Survey of point defects in crystals that contain magnesium with respect to maximum atomic spin moment and gap between filled and empty levels

This section reports calculated maximum atomic spin moment and gap between filled and empty levels for 10 point defects in crystals that contain magnesium. All values were obtained with LDA as implemented in CP2K. The crystal structures used in these calculations had previously been relaxed with r2SCAN.

| crystal | crystal structure | defect | max. spin moment of an atom (μB) | gap between filled and empty levels (eV) |
|---|---|---|---|---|
| MgSiN2 | Pna2_1 | B-doped, cell of 32 atoms | 0.306 | 0.0 |
| Mg5ZnO6 | Cmmm | Mg vacancy (site 2 of 3), cell of 23 atoms | 0.000 | 0.0 |
| MgZn7O8 | Amm2 | Zn vacancy (site 2 of 4), cell of 31 atoms | 0.395 | 0.0 |
| MgMoO4 | C2/m | In-doped, cell of 24 atoms | 0.293 | 0.0 |
| MgZn2O3 | P-3m1 | Zn vacancy, cell of 23 atoms | 0.315 | 0.0 |
| MgZnCdO3 | Cm | 25% Ag | 0.309 | 0.1 |
| MgZnO2 | Pm | N-doped, cell of 32 atoms | 0.759 | 0.1 |
| MgNiO3 | R-3 | H interstitial, cell of 41 atoms | 0.708 | 0.5 |
| MgO2 | Pa-3 | Br-doped, cell of 48 atoms | 0.579 | 1.1 |
| Mg2As2O7 | C2/m | O interstitial, cell of 34 atoms | 1.274 | 1.2 |

Crystals with a larger gap between filled and empty levels tend to have a larger maximum atomic spin moment as well, although the relation is not strict. The tendency does not hold for MgZnCdO3 with 25% Ag and the Zn vacancy in MgZn7O8: with 0.1 eV the gap between filled and empty levels of MgZnCdO3 with 25% Ag is larger than the 0.0 eV of the Zn vacancy in MgZn7O8, while the maximum atomic spin moment of MgZnCdO3 with 25% Ag, 0.309 μB, is smaller than that of the Zn vacancy in MgZn7O8, 0.395 μB. No crystal in the table exceeds the maximum atomic spin moment of the O interstitial in Mg2As2O7, which is 1.274 μB, and none falls below that of the Mg vacancy in Mg5ZnO6, which is 0.000 μB.